# Calculated values: electron affinity, minimum direct gap and ionisation energy of films with (110) faces

The table lists electron affinity, minimum direct gap and ionisation energy for 9 films with (110) faces. All values were calculated with vdW-DF-cx in SIESTA 5.4.2. The geometries come from an earlier relaxation with PBE.

```json
[
  {"crystal": "HfGeTe4(110)", "crystal structure": "Cmc2_1", "film": "11.5 Å", "electron affinity (eV)": 4.246, "minimum direct gap (eV)": 0.6, "ionisation energy (eV)": 4.7},
  {"crystal": "B3P2N(110)", "crystal structure": "–", "film": "10 Å, N at the surface", "electron affinity (eV)": 4.259, "minimum direct gap (eV)": 0.7, "ionisation energy (eV)": 5.0},
  {"crystal": "BP(110)", "crystal structure": "–", "film": "10 Å, P at the surface", "electron affinity (eV)": 5.003, "minimum direct gap (eV)": 1.5, "ionisation energy (eV)": 5.5},
  {"crystal": "AgPS3(110)", "crystal structure": "C2/m", "film": "22.6 Å", "electron affinity (eV)": 4.110, "minimum direct gap (eV)": 1.6, "ionisation energy (eV)": 5.5},
  {"crystal": "B3AsP2(110)", "crystal structure": "–", "film": "10 Å, As at the surface", "electron affinity (eV)": 4.669, "minimum direct gap (eV)": 1.7, "ionisation energy (eV)": 5.3},
  {"crystal": "Na2HgO2(110)", "crystal structure": "I4/mmm", "film": "9.8 Å", "electron affinity (eV)": 2.646, "minimum direct gap (eV)": 1.9, "ionisation energy (eV)": 4.5},
  {"crystal": "Al2O3(110)", "crystal structure": "C2/m", "film": "11.4 Å", "electron affinity (eV)": 3.407, "minimum direct gap (eV)": 3.2, "ionisation energy (eV)": 6.6},
  {"crystal": "SiGeO4(110)", "crystal structure": "C222_1", "film": "5.1 Å", "electron affinity (eV)": 4.233, "minimum direct gap (eV)": 4.3, "ionisation energy (eV)": 8.5},
  {"crystal": "Y2Si2O7(110)", "crystal structure": "C2/m", "film": "10.8 Å", "electron affinity (eV)": 1.872, "minimum direct gap (eV)": 4.3, "ionisation energy (eV)": 6.2}
]
```

A larger minimum direct gap goes with a higher ionisation energy in most cases here. Na2HgO2(110) and BP(110) go against this. The minimum direct gap of Na2HgO2(110) is larger, 1.9 eV against 1.5 eV. Yet its ionisation energy is lower, 4.5 eV against 5.5 eV. Crystals that contain oxygen, 4 of them, have a mean minimum direct gap of 3.4 eV. The remaining ones have a mean of 1.2 eV.